The table below lists the volume per atom and density of 11 elemental crystals, all calculated with PBEsol+D4 in VASP.

| crystal | structure | volume per atom (Å³) | density (g/cm³) |
|---|---|---|---|
| Os | hcp | 13.8 | 22.92 |
| Ta | hcp | 18.0 | 16.70 |
| Tl | hcp | 27.7 | 12.23 |
| Ag | bcc | 16.4 | 10.96 |
| Cu | I4/mmm | 10.9 | 9.64 |
| Cu | hcp | 11.1 | 9.51 |
| Sn | I4_1/amd | 26.2 | 7.53 |
| Se | P3_121 | 22.8 | 5.74 |
| Al | Immm | 15.8 | 2.83 |
| Cs | hcp | 105.4 | 2.09 |
| Be | hcp | 7.8 | 1.92 |

In this set, Os stands at the top in density, with 22.92 g/cm³, and Be at the bottom, with 1.92 g/cm³. In this table, the density and the volume per atom show no clear relation to each other. For any crystal, density is the ratio of the mean atomic mass to the volume per atom. Expressed in u and Å³, this ratio becomes a density in g/cm³ when multiplied by 1.6605.